Table of degree of spin polarisation near the Fermi level and maximum atomic spin moment for crystals of three elements

This entry gives degree of spin polarisation near the Fermi level and maximum atomic spin moment for 14 crystals of three elements. The values come from PBEsol calculations in FLEUR MaX-R8.1. Geometries were not relaxed here. They were taken from a relaxation with PBE. Mean atomic mass comes from the formula alone, not from the calculations.

```
crystal             degree of spin polarisation (%)  mean atomic mass (u)  max. spin moment of an atom (μB)
MnMoN2 (P-6m2)                                53.65                    45                             2.721
AlCo2Ni (P-6m2)                               63.12                    51                             1.411
Ti3Al3Ru2 (Pmm2)                               2.12                    53                             0.146
SrCo2P2 (I4/mmm)                              28.39                    53                             0.392
TiMnCo2 (Heusler)                             60.61                    55                             3.080
FeCo2Ni2 (I4/mmm)                             69.08                    58                             2.569
Al3CoAg2 (P3m1)                               16.68                    59                             0.520
Zr2FeCo3 (R-3m)                               26.24                    69                             1.909
RuPbO3 (R3m)                                   7.70                    71                             0.967
Fe5NiRh4 (P4/m)                               79.34                    75                             3.195
CoNiRu2 (P3m1)                                22.07                    80                             1.556
NdNi2Ge2 (I4/mmm)                             76.31                    81                             3.229
GaFe3Bi (R-3m)                                 3.88                    89                             2.201
Fe2Ni5Pt3 (P4/mmm)                            26.83                    99                             2.854
```

The degree of spin polarisation near the Fermi level of Fe5NiRh4 is 79.34 %, the highest here. The degree of spin polarisation near the Fermi level of Ti3Al3Ru2 is 2.12 %, the lowest here. A larger maximum atomic spin moment mostly goes with a higher degree of spin polarisation near the Fermi level in this table. An example that breaks the trend is GaFe3Bi, whose maximum atomic spin moment of 2.201 μB is larger than the 0.392 μB of SrCo2P2, but whose degree of spin polarisation near the Fermi level of 3.88 % is lower than the 28.39 % of SrCo2P2. Crystals that contain ruthenium number 3. On average their degree of spin polarisation near the Fermi level is 10.63 %. For the remaining crystals it is 45.83 %.